# Maximum atomic spin moment and gap between filled and empty levels of point defects in crystals that contain carbon

Below are 9 point defects in crystals that contain carbon with their maximum atomic spin moment and gap between filled and empty levels, all computed at the HSEsol level using VASP 6.6.1. The structures had been relaxed beforehand with r2SCAN.

| crystal | crystal structure | defect | max. spin moment of an atom (μB) | gap between filled and empty levels (eV) |
|---|---|---|---|---|
| TiC | zinc blende | Cu interstitial, cell of 55 atoms | 0.0 | 0.00 |
| Na2MgC2O6 | R-3 | Mg vacancy, cell of 43 atoms | 0.1 | 0.07 |
| B4C | R-3m | B vacancy (next to 5 B and 1 C), cell of 59 atoms | 0.2 | 0.81 |
| SiCO4 | I4_1md | P-doped, cell of 24 atoms | 0.3 | 0.39 |
| GeC | P3m1 | 20% Sb | 0.4 | 1.20 |
| RbCOF3 | P2_1/c | N-doped, cell of 24 atoms | 0.6 | 2.84 |
| SrC2 | I4/mmm | C vacancy, cell of 47 atoms | 0.9 | 0.39 |
| ZnCO3 | R-3c | C vacancy, cell of 39 atoms | 1.1 | 1.30 |
| NiCO3 | R-3c | Cr-doped, cell of 40 atoms | 3.6 | 1.60 |

- Looking across the table, maximum atomic spin moment and gap between filled and empty levels mostly move together, a larger maximum atomic spin moment usually meaning a larger gap between filled and empty levels.
- Despite a maximum atomic spin moment of 0.9 μB, larger than the 0.4 μB of GeC with 20% Sb, the C vacancy in SrC2 has a gap between filled and empty levels of 0.39 eV, which is smaller than the 1.20 eV of GeC with 20% Sb.
- The C vacancy in ZnCO3 is another exception: its maximum atomic spin moment of 1.1 μB is larger than the 0.6 μB of N-doped RbCOF3, yet its gap between filled and empty levels of 1.30 eV is smaller than the 2.84 eV of N-doped RbCOF3.
- The largest gap between filled and empty levels in the table belongs to N-doped RbCOF3 (2.84 eV), the smallest to the Cu interstitial in TiC (0.00 eV).